### Calculated distance to the site's neighbours and change in volume per atom of point defects in crystals that contain carbon

All values of distance to the site's neighbours and change in volume per atom in the table refer to 15 point defects in crystals that contain carbon and were computed with SevenNet 0.13.0 at the SevenNet-0 level.

| crystal | crystal structure | defect | mean distance to neighbours (Å) | change in volume (%) |
|---|---|---|---|---|
| Si5Ge4C | R3m | Bi-doped, cell of 30 atoms | 2.6997 | 3.4 |
| Hf3TiC2N2 | P4mm | Cl-doped, cell of 32 atoms | 2.4719 | 2.4 |
| Ta6NbC7 | Immm | 16.7% Hf | 2.2748 | 1.3 |
| Hf5C2N3 | R-3m | B-doped, cell of 30 atoms | 2.3526 | 1.2 |
| CuBC4N4 | P-43m | Co-doped, cell of 40 atoms | 1.9890 | 1.0 |
| Si14GeC | P3m1 | Sn-doped, cell of 64 atoms | 2.5390 | 0.9 |
| Zr5Al2C3 | R-3m | B-doped, cell of 30 atoms | 2.3702 | 0.9 |
| GeC | zinc blende | B-doped, cell of 32 atoms | 2.0457 | 0.8 |
| TiTaCN | R3m | B-doped, cell of 28 atoms | 2.2076 | 0.8 |
| SiGeSn2C4 | P-4m2 | In-doped, cell of 32 atoms | 2.2052 | 0.5 |
| Hf3CN2 | P2/m | O-doped, cell of 24 atoms | 2.3581 | 0.3 |
| Cr2Mo2CN3 | P3m1 | 12.5% V | 2.0943 | 0.2 |
| Si4GeC3 | P-43m | 16.7% N | 1.9085 | −0.6 |
| CoCO3 | R-3c | 25% B | 1.3797 | −0.9 |
| ZrSiC2 | P6_3mc | 25% N | 1.9766 | −2.7 |

The largest change in volume per atom in the table is found for Bi-doped Si5Ge4C, at 3.4 %, and the smallest for ZrSiC2 with 25% N, at −2.7 %. Across the table, the distance to the site's neighbours generally follows the change in volume per atom: where the change in volume per atom is larger, the distance to the site's neighbours is usually larger too. For Co-doped CuBC4N4 and O-doped Hf3CN2 the tendency does not hold. With 1.0 %, the change in volume per atom of Co-doped CuBC4N4 is larger than the 0.3 % of O-doped Hf3CN2, yet its distance to the site's neighbours, 1.9890 Å, is smaller than 2.3581 Å.